Calculated minimum optical phonon frequency, mean nearest-neighbour distance and maximum zone-centre phonon frequency without LO shift of crystals that contain nitrogen

The following table contains calculated minimum optical phonon frequency, mean nearest-neighbour distance and maximum zone-centre phonon frequency without LO shift for 8 crystals that contain nitrogen. The calculations were done with MACE-MPA-0 in MACE 0.3.16.

| crystal | structure | min. optical phonon at Γ (cm⁻¹) | mean nearest-neighbour distance (Å) | max. phonon at Γ, no LO shift (cm⁻¹) |
|---|---|---|---|---|
| VAlN2 | P-4m2 | 183 | 1.9116 | 602.28 |
| SiGe5N8 | R-3m | 158 | 1.9213 | 803.98 |
| Y2ScAl3N6 | P3m1 | −34 | 2.0127 | 751.84 |
| SrSn6N8 | Imm2 | −39 | 2.0774 | 729.22 |
| Zr2TiMo2N5 | R-3m | 52 | 2.2131 | 465.96 |
| ZnCuN | half-Heusler | −111 | 2.2268 | 169.60 |
| YScGaN3 | P3m1 | 63 | 2.2537 | 588.38 |
| Sr2LaTaN4 | C2/m | −240 | 2.3110 | 562.67 |

The mean nearest-neighbour distance ranges from 1.9116 Å for VAlN2 to 2.3110 Å for Sr2LaTaN4. Crystals with a larger mean nearest-neighbour distance tend to have a lower minimum optical phonon frequency, although the trend is not without exceptions. The tendency does not hold for YScGaN3 and SrSn6N8. The mean nearest-neighbour distance of YScGaN3 is larger (2.2537 Å, against 2.0774 Å for SrSn6N8). Its minimum optical phonon frequency is higher (63 cm⁻¹, against −39 cm⁻¹). Where the table shows a negative phonon frequency, the mode is imaginary. The structure in question is therefore not stable in the form I computed.